**Young's modulus and longitudinal speed of sound results for crystals that contain germanium**

The table below lists the Young's modulus and longitudinal speed of sound of 7 crystals that contain germanium, calculated with PBEsol in GPAW. The mean atomic mass column was taken from the formula, not from the calculations.

```
crystal     structure  Young's modulus (GPa)  mean atomic mass (u)  longitudinal speed of sound (km/s)
NbMoGe4        P4/mmm                 316.55                 79.90                               6.337
Fe3Ge      Cu3Au type                 201.14                 60.04                               6.031
TiGeN2O            Cc                  95.95                 32.90                               5.975
Mg6SiGeSn        Imm2                  93.13                 40.58                               5.878
HfGeN2         P4/mmm                 223.62                 69.78                               5.664
Si3Ge4Sn        P-43m                 117.08                 61.69                               5.532
Si2GeO6            C2                  76.87                 24.98                               5.080
```

In most cases, the crystals with the higher Young's modulus also showed the higher mean atomic mass. Fe3Ge and Si3Ge4Sn went against this trend. Fe3Ge had the higher Young's modulus of the two (201.14 GPa against 117.08 GPa), yet its mean atomic mass was lower: 60.04 u against 61.69 u. A mean Young's modulus of 95.69 GPa was found for the 3 crystals that contain silicon, compared with 209.31 GPa for the remainder. The Young's modulus was highest for NbMoGe4 (316.55 GPa) and lowest for Si2GeO6 (76.87 GPa).